Below are 18 point defects in crystals that contain indium. For each one the table gives the change in volume per atom and distance to the site's neighbours, as calculated with PET-OMAD-S in UPET 0.3.1.

| crystal | crystal structure | defect | change in volume (%) | mean distance to neighbours (Å) |
|---|---|---|---|---|
| AlIn5As3P3 | P3m1 | Mg-doped, cell of 36 atoms | -0.21 | 2.53 |
| AlInP2 | P3m1 | Mg-doped, cell of 32 atoms | 0.99 | 2.51 |
| Ga2InSb3 | P3m1 | Sn-doped, cell of 24 atoms | 0.21 | 2.80 |
| InNi | P6/mmm | Pb-doped, cell of 36 atoms | 0.40 | 2.62 |
| Ga2InAsP2 | P3m1 | 25% Si | 1.29 | 2.49 |
| In2CdO4 | spinel | Al-doped, cell of 28 atoms | -3.34 | 1.97 |
| InTl | R-3m | 6.25% Cd | -0.79 | 3.32 |
| Al2In2SbAs3 | Pmm2 | Se-doped, cell of 32 atoms | 0.34 | 2.66 |
| Nb3In | Pm-3n | Ta-doped, cell of 32 atoms | -0.02 | 3.05 |
| Sc6AlInC2 | P4/mmm | W-doped, cell of 30 atoms | -2.01 | 2.11 |
| LiInMo3O8 | P3m1 | Ta-doped, cell of 26 atoms | 1.04 | 2.03 |
| In3Sb2As | P-3m1 | P-doped, cell of 24 atoms | -0.78 | 2.76 |
| In3AsP2 | P-3m1 | Se-doped, cell of 24 atoms | 1.24 | 2.84 |
| AlGa2InP4 | I-42m | Cd-doped, cell of 32 atoms | -0.14 | 2.51 |
| InB2As2P | P3m1 | Zn-doped, cell of 24 atoms | 4.23 | 2.34 |
| In2Cu2SeS3 | C2 | 12.5% Hg | -0.15 | 2.56 |
| GaIn5As6 | P-4m2 | Zn-doped, cell of 48 atoms | -0.15 | 2.48 |
| InPt7 | Fm-3m | Ge-doped, cell of 32 atoms | -0.66 | 2.76 |

- The largest change in volume per atom in the table belongs to Zn-doped InB2As2P (4.23 %). The smallest change in volume per atom belongs to Al-doped In2CdO4 (-3.34 %).
- For these crystals, distance to the site's neighbours and change in volume per atom do not follow each other in any clear way.
- A mean change in volume per atom of 1.23 % applies to the 6 crystals that contain phosphorus, against -0.49 % for all other entries.